# Crystals that contain silicon: longitudinal speed of sound and elastic constant C33

We calculated the longitudinal speed of sound and elastic constant C33 for 8 crystals that contain silicon using r2SCAN in GPAW, and the results are gathered in the table.

| crystal | structure | longitudinal speed of sound (km/s) | C33 (GPa) |
|---|---|---|---|
| ZnAg2SiS4 | I-4 | 4.69 | 79 |
| Ga2CdSiAs4 | I-42m | 4.95 | 104 |
| MgSiAs2 | I-42d | 5.53 | 78 |
| ZnCu2SiS4 | I-4 | 5.84 | 119 |
| SiGe | wurtzite | 6.57 | 204 |
| Si2PbC3 | P6_3mc | 7.18 | 434 |
| MgSiP2 | I-42d | 7.53 | 88 |
| SiC | P3m1 | 12.12 | 555 |

The elastic constant C33 spans a range from 78 GPa for MgSiAs2 up to 555 GPa for SiC, which mark the lowest and highest values in the set. There is a general tendency for a higher elastic constant C33 to go with a higher longitudinal speed of sound. Do not expect it to hold for every pair. ZnCu2SiS4 runs against this trend. Its elastic constant C33 is higher than that of MgSiP2 (119 GPa against 88 GPa), yet its longitudinal speed of sound is lower (5.84 km/s against 7.53 km/s).